Calculated mean nearest-neighbour distance and maximum zone-centre phonon frequency without LO shift of crystals of space group P3m1

Unnamed-code calculations with PBEsol gave the mean nearest-neighbour distance and maximum zone-centre phonon frequency without LO shift of the 14 crystals of space group P3m1 in the table.

```json
[
  {"crystal": "NaSbTe2", "mean nearest-neighbour distance (Å)": 2.8778, "max. phonon at Γ, no LO shift (cm⁻¹)": 181.3},
  {"crystal": "Cd3HgTe4", "mean nearest-neighbour distance (Å)": 2.8110, "max. phonon at Γ, no LO shift (cm⁻¹)": 154.7},
  {"crystal": "Al5InSb6", "mean nearest-neighbour distance (Å)": 2.6803, "max. phonon at Γ, no LO shift (cm⁻¹)": 322.9},
  {"crystal": "In3SbAs2", "mean nearest-neighbour distance (Å)": 2.6634, "max. phonon at Γ, no LO shift (cm⁻¹)": 207.6},
  {"crystal": "AlAgSe2", "mean nearest-neighbour distance (Å)": 2.5349, "max. phonon at Γ, no LO shift (cm⁻¹)": 360.4},
  {"crystal": "Al2InAs3", "mean nearest-neighbour distance (Å)": 2.4793, "max. phonon at Γ, no LO shift (cm⁻¹)": 363.2},
  {"crystal": "Al3CoCu", "mean nearest-neighbour distance (Å)": 2.4091, "max. phonon at Γ, no LO shift (cm⁻¹)": 385.7},
  {"crystal": "Ga6AsP5", "mean nearest-neighbour distance (Å)": 2.3595, "max. phonon at Γ, no LO shift (cm⁻¹)": 381.5},
  {"crystal": "Ge7C", "mean nearest-neighbour distance (Å)": 2.2755, "max. phonon at Γ, no LO shift (cm⁻¹)": 623.5},
  {"crystal": "AlGa3Si4Pb4H4", "mean nearest-neighbour distance (Å)": 2.0904, "max. phonon at Γ, no LO shift (cm⁻¹)": 1214.4},
  {"crystal": "HfNbRu2N4", "mean nearest-neighbour distance (Å)": 2.0228, "max. phonon at Γ, no LO shift (cm⁻¹)": 640.0},
  {"crystal": "MgZn3O4", "mean nearest-neighbour distance (Å)": 1.9702, "max. phonon at Γ, no LO shift (cm⁻¹)": 582.8},
  {"crystal": "TiWSiC3", "mean nearest-neighbour distance (Å)": 1.9453, "max. phonon at Γ, no LO shift (cm⁻¹)": 782.3},
  {"crystal": "HfSi5C6", "mean nearest-neighbour distance (Å)": 1.9099, "max. phonon at Γ, no LO shift (cm⁻¹)": 899.5}
]
```

Crystals with a higher maximum zone-centre phonon frequency without LO shift tend to have a smaller mean nearest-neighbour distance. Not every pair fits. Although the maximum zone-centre phonon frequency without LO shift of AlGa3Si4Pb4H4 is higher than that of MgZn3O4 (1214.4 cm⁻¹, 582.8 cm⁻¹), its mean nearest-neighbour distance, 2.0904 Å, is larger than the 1.9702 Å of MgZn3O4. Of all entries, AlGa3Si4Pb4H4 reaches the highest maximum zone-centre phonon frequency without LO shift, 1214.4 cm⁻¹, while Cd3HgTe4 has the lowest maximum zone-centre phonon frequency without LO shift, 154.7 cm⁻¹. Crystals that contain silicon (3 in the table) average 965.4 cm⁻¹ in maximum zone-centre phonon frequency without LO shift, while the others average 382.1 cm⁻¹.